The 8 crystals that contain tin in the table below were treated with r2SCAN+D3(BJ) in VASP 6.6.1, and their calculated volume per atom, elastic constant C12 and elastic constant C13 are listed. It should be borne in mind that the mean atomic mass is determined by the formula and not by the calculations.

```
crystal          volume per atom (Å³)  C12 (GPa)  mean atomic mass (u)  C13 (GPa)
Si2SnC (I-42d)                   16.8       63.5                 46.72         87
CdSnAs2 (I-42d)                  27.9       47.2                 95.24         48
MgSnAs2 (I-42d)                  27.2       45.0                 73.21         46
SnSeS (P3m1)                     24.5       33.5                 76.58         12
SnS2 (R-3m)                      23.0       33.5                 60.94         11
HfSnS4 (P3m1)                    22.7       32.7                 70.91          9
SnTe2 (R-3m)                     31.9       29.0                124.64         20
SnSe2 (R-3m)                     26.3       27.2                 92.22         11
```

The elastic constant C13 and the elastic constant C12 broadly increase together across the table. SnTe2 and SnS2 depart from this pattern: with 20 GPa against 11 GPa, SnTe2 has the higher elastic constant C13, yet its elastic constant C12 of 29.0 GPa is lower than the 33.5 GPa found for SnS2. Si2SnC shows the highest elastic constant C13 (87 GPa) and HfSnS4 the lowest (9 GPa). Of the crystals in the table, 3 contain sulfur. Their mean elastic constant C13 is 11 GPa, whereas the remaining crystals average 42 GPa.